Calculated lattice parameter a and band gap of crystals of space group Fd-3m

This table holds calculated lattice parameter a and band gap for 6 crystals of space group Fd-3m. I ran the calculations in VASP 6.6.1 at the TPSS level. I did not calculate the mean atomic mass. It follows directly from the formula of each crystal.

```
crystal  mean atomic mass (u)  a (Å)  band gap (eV)
AuPd                    151.7   6.38            0.0
Hf3N4                    84.5   9.06            0.9
Ge3N4                    39.1   8.34            1.8
Zr3N4                    47.1   9.16            0.7
LiAl                     17.0   6.31            0.0
Nb                       92.9   7.65            0.0
```

As a rule, the band gap and the lattice parameter a rise together in this table, though not in every case. I note Ge3N4 and Zr3N4 as one departure from the rule. The band gap of Ge3N4 (1.8 eV) is larger than that of Zr3N4 (0.7 eV), and still its lattice parameter a, 8.34 Å, is smaller than 9.16 Å. For the crystals that contain nitrogen, 3 in all, the band gap averages 1.1 eV, while the others average 0.0 eV.